### Calculated bulk modulus, Poisson's ratio, Young's modulus and band gap of crystals of space group Fm-3m

We report the bulk modulus, Poisson's ratio, Young's modulus and band gap of 7 crystals of space group Fm-3m, calculated at the LDA level with SIESTA 5.4.2.

| crystal | bulk modulus (GPa) | Poisson's ratio | Young's modulus (GPa) | band gap (eV) |
|---|---|---|---|---|
| Li3Bi | 33.53 | 0.182 | 63.94 | 0.4 |
| AlCu3 | 195.62 | 0.371 | 151.33 | 0.0 |
| TiSnBr6 | 31.51 | 0.374 | 23.84 | 1.3 |
| TiSnCl6 | 37.54 | 0.375 | 28.12 | 1.5 |
| NbAg3 | 174.25 | 0.377 | 129.08 | 0.0 |
| TiSnF6 | 66.86 | 0.392 | 43.53 | 2.7 |
| Nb3Ag | 192.12 | 0.404 | 110.52 | 0.0 |

Down the group in the series TiSnF6 2.7 eV, TiSnCl6 1.5 eV, TiSnBr6 1.3 eV, band gap falls at each step. A higher Young's modulus mostly goes with a smaller band gap, though not in every case.

For TiSnF6 and TiSnBr6, the trend is reversed: 43.53 GPa against 23.84 GPa in Young's modulus, but 2.7 eV against 1.3 eV in band gap, so the band gap of TiSnF6 is larger. Crystals that contain titanium (3 in total) have a mean band gap of 1.8 eV, against 0.1 eV for the others. As is common for LDA, the calculated band gaps are usually smaller than measured ones.